## Computed distance to the site's neighbours, density of states near the Fermi level and change in volume per atom for a set of point defects in crystals that contain titanium

The following table gives calculated values for the distance to the site's neighbours, density of states near the Fermi level and change in volume per atom of 7 point defects in crystals that contain titanium. The calculations were carried out in VASP 6.6.1 with r2SCAN.

```
crystal,crystal structure,defect,mean distance to neighbours (Å),DOS within 0.4 eV of the Fermi level (states/eV per atom),change in volume (%)
Ti3Au,Pm-3n,"Li-doped, cell of 32 atoms",2.8739,1.06,0.3
TiPt8,I4/mmm,12.5% Au,2.8257,0.78,1.7
TiN,rock salt,25% S,2.2202,0.57,14.8
Ti3Al8Mo,Imm2,12.5% Ga,2.8060,0.51,-0.5
HfTi5N6,P2/m,20% Pb,2.4654,0.35,13.1
Ti2CN,Cmmm,6.25% Sn,2.1885,0.29,2.0
Hf4TiC5,R-3m,20% B,2.3607,0.17,2.3
```

In most cases, a crystal whose density of states near the Fermi level is higher also has a distance to the site's neighbours that is larger. The tendency does not hold for every pair. Compare TiN with 25% S and HfTi5N6 with 20% Pb: TiN with 25% S has the higher density of states near the Fermi level (0.57 states/eV per atom against 0.35 states/eV per atom), while its distance to the site's neighbours is smaller (2.2202 Å against 2.4654 Å). Of the crystals in the table, Li-doped Ti3Au has the highest density of states near the Fermi level, 1.06 states/eV per atom, and Hf4TiC5 with 20% B has the lowest, 0.17 states/eV per atom.